Table 1 gives calculated values of Fermi velocity, density and lattice parameter a for 11 crystals of the CsCl type. The calculations used SCAN and were run in VASP 6.6.1. The mean atomic mass is not a calculated result. It follows directly from the chemical formula.

```
crystal  mean atomic mass (u)  mean Fermi velocity (×10⁵ m/s)  density (g/cm³)  a (Å)
AuIr                   194.59                            4.00             21.1  3.128
LuHg                   187.78                            7.36             13.6  3.575
TaNb                   136.93                            5.88             12.9  3.282
LaAg                   123.39                            5.92              7.5  3.793
LuZn                   120.17                            4.99              9.9  3.433
InSn                   116.76                           13.82              7.3  3.765
YAg                     98.39                            6.28              7.0  3.607
InGe                    93.72                           12.89              7.1  3.526
FeRh                    79.38                            3.33             10.0  2.973
ScAg                    76.41                            5.79              6.5  3.393
TiCo                    53.40                            4.45              6.7  2.982
```

Of the crystals listed, InSn has the highest Fermi velocity, at 13.82 ×10⁵ m/s. The lowest Fermi velocity belongs to FeRh, at 3.33 ×10⁵ m/s. Where the lattice parameter a is larger, the Fermi velocity is usually higher as well.

One exception concerns LaAg and InGe. Of the two, LaAg has the larger lattice parameter a, at 3.793 Å compared with 3.526 Å. Its Fermi velocity of 5.92 ×10⁵ m/s is nevertheless lower than the 12.89 ×10⁵ m/s found for InGe. A similar lattice parameter a does not imply a similar Fermi velocity. LaAg and InSn have lattice parameters a of 3.793 Å and 3.765 Å but Fermi velocities of 5.92 ×10⁵ m/s and 13.82 ×10⁵ m/s. In the series ScAg 5.79 ×10⁵ m/s, YAg 6.28 ×10⁵ m/s, LaAg 5.92 ×10⁵ m/s, one element moves down a group while the rest stays fixed. The Fermi velocity does not change in one direction along it.